### Calculated values: bulk modulus, Debye temperature, Poisson's ratio and formation energy of crystals that contain nitrogen

Calculations with MACE-MPA-0, performed in MACE, provide the bulk modulus, Debye temperature, Poisson's ratio and formation energy of the 11 crystals that contain nitrogen shown below.

```
crystal      structure  bulk modulus (GPa)  elastic Debye temperature (K)  Poisson's ratio  formation energy (eV/atom)
Li2GeSnN2O2         Pc                71.9                         454.51            0.241                       −1.12
Ge4SN4O             Cm                74.2                         430.24            0.246                       −0.35
In2PN            P-4m2                76.9                         266.24            0.346                        0.03
Pt2NCl           P-4m2                97.2                         166.02            0.415                        0.30
AlIn2AsN2         Imm2               100.3                         324.80            0.339                       −0.27
Zn2GaPN4           I-4               159.5                         598.61            0.267                       −0.46
YSc2In2N5         C2/c               173.2                         587.83            0.243                       −1.01
NbAlN2            R-3m               264.3                         762.28            0.258                       −0.99
Ti2MoN3           Immm               291.3                         642.45            0.329                       −1.28
Hf2Ta3N5          Amm2               340.4                         478.59            0.309                       −1.20
Ta2W3N5             Cm               381.2                         458.11            0.335                       −0.57
```

Values of the formation energy extend from 0.30 eV/atom in the case of Pt2NCl to −1.28 eV/atom in the case of Ti2MoN3. There is a general tendency for the formation energy to be lower when the Debye temperature is higher. The tendency does not hold for Zn2GaPN4 and Li2GeSnN2O2: Zn2GaPN4 has the higher Debye temperature of the two, 598.61 K against 454.51 K, but its formation energy, −0.46 eV/atom, is higher than that of Li2GeSnN2O2, −1.12 eV/atom. It remains open, from calculations like these, whether each crystal can be made. Some of them exist only on paper.